## Table of minimum direct gap and shortest interatomic distance for crystals of space group Fm-3m

Using the unnamed code with r2SCAN, we calculated the minimum direct gap and shortest interatomic distance of 7 crystals of space group Fm-3m. The table summarises these values. The mean atomic mass is not a calculated result. It follows directly from the chemical formula.

```
crystal,minimum direct gap (eV),shortest distance (Å),mean atomic mass (u)
K2PtH6,4,1.640,31.0
Cs2AgBiF6,4,2.257,69.7
Mg2OsH6,4,1.683,27.2
Ba2TaBiO6,3,1.986,76.1
Mg2Sn,2,2.928,55.8
Cs3Bi,1,4.056,151.9
Ca2Si,1,3.100,36.1
```

- Among these crystals, Cs3Bi has the largest shortest interatomic distance, at 4.056 Å, and K2PtH6 the smallest shortest interatomic distance, at 1.640 Å.
- Crystals with a larger minimum direct gap mostly have a smaller shortest interatomic distance, although this is a tendency rather than a strict rule.
- Not every pair follows this. Although Cs2AgBiF6 has a larger minimum direct gap than Ba2TaBiO6 (4 eV against 3 eV), its shortest interatomic distance is larger (2.257 Å against 1.986 Å).